We report the density of states near the Fermi level and work function of 12 films that contain titanium. Each value was calculated with PBE, as implemented in SIESTA 5.4.2. Prior to these calculations, the structures were relaxed with PBEsol.

| crystal | crystal structure | film | DOS within 0.2 eV of the Fermi level (states/eV per atom) | work function (eV) |
|---|---|---|---|---|
| TiNi2W(110) | P4/mmm | 7.5 Å | 1.17 | 3.56 |
| Ti2O3(0001) | R-3c | 9.3 Å | 1.03 | 2.50 |
| Ti2ZnAl(110) | – | 9 Å, Al at the surface | 0.84 | 4.35 |
| TiSi(010) | Pnma | 3.6 Å | 0.83 | 4.04 |
| TiAl3NiPt(010) | Amm2 | 7.8 Å | 0.61 | 4.14 |
| TiNbO4(010) | Cmmm | 10.1 Å | 0.56 | 4.14 |
| Ti5VC6(010) | C2/m | 4.5 Å | 0.50 | 3.54 |
| Hf2Ti3N5(001) | Immm | 15.3 Å | 0.50 | 2.95 |
| ZrHfTiN3(010) | Imm2 | 4.4 Å | 0.49 | 1.92 |
| TiSiGe(100) | Fdd2 | 4.9 Å | 0.47 | 4.56 |
| Zr2Ti3W5C10(11-20) | – | 8 Å, Zr at the surface | 0.47 | 3.60 |
| HfTiCN(11-20) | R3m | 9.4 Å | 0.39 | 2.94 |

No systematic trend connects the work function with the density of states near the Fermi level in the table. The largest work function in the set belongs to TiSiGe(100), at 4.56 eV, while ZrHfTiN3(010) has the smallest work function, at 1.92 eV.